### Table of band gaps: crystals of space group Cm that contain selenium

Below are 13 crystals of space group Cm that contain selenium. Their band gaps come from r2SCAN calculations run in VASP. These values rest on structures relaxed earlier with r2SCAN+D3(BJ). The mean atomic mass needs no calculation of the crystal. It is fixed by the chemical formula.

```
crystal       mean atomic mass (u)  band gap (eV)
Bi2Te2Se                       150           0.54
W3MoTe4Se4                     123           1.00
Sb4Te5Se                       120           0.26
Sb4Te3Se3                      111           0.24
TiPtTe2Se2                     109           0.00
Hf2TeSeS2                      105           0.00
ZrHfTiTe2Se4                    99           0.00
ScSb3Te2Se4                     98           0.75
ZrHfTeSeS2                      90           0.00
ZrHf2TiSe6S2                    86           0.21
Zr2TeSeS2                       76           0.00
Zr2TiSe5S                       73           0.32
Sn2SeS3                         69           1.41
```

The 4 crystals that contain hafnium have a mean band gap of 0.05 eV, the others one of 0.50 eV. The mean atomic masses do not follow the band gaps in any clear way in these data.